For 9 crystals that contain tin, we report the maximum atomic spin moments as obtained from calculations with r2SCAN, run in VASP 6.6.1. Structural relaxation was done in a separate, earlier step with PBEsol, and the values here were computed on the resulting structures. The mean atomic mass is included for reference and comes from the formula, not from the calculations.

| crystal | max. spin moment of an atom (μB) | mean atomic mass (u) |
|---|---|---|
| NbFeSn2O6 (P4/mmm) | 4.0 | 48 |
| LuMn6Sn6 (P6/mmm) | 2.6 | 94 |
| NiSnBi2O6 (R3) | 1.7 | 69 |
| FeSn2 (I4/mcm) | 2.1 | 98 |
| TaFeSn2O6 (Fm-3m) | 4.1 | 57 |
| MgMn6Sn6 (P6/mmm) | 3.0 | 82 |
| CoCuAg2Sn2 (Immm) | 1.4 | 96 |
| Fe2RuSn3 (Imma) | 2.6 | 95 |
| Sr2FeSnO6 (P4/mmm) | 3.4 | 45 |

Of all entries, TaFeSn2O6 has the largest maximum atomic spin moment, at 4.1 μB, while CoCuAg2Sn2 has the smallest maximum atomic spin moment, at 1.4 μB. Across the table, crystals with a larger maximum atomic spin moment tend to have a lower mean atomic mass, although the trend is not strict. An example that runs the other way is Fe2RuSn3, whose maximum atomic spin moment of 2.6 μB is larger than the 1.7 μB of NiSnBi2O6, while its mean atomic mass, 95 u, is higher than the 69 u found for NiSnBi2O6. Splitting the table into the 5 crystals that contain iron and all others gives mean maximum atomic spin moments of 3.2 μB and 2.2 μB, respectively.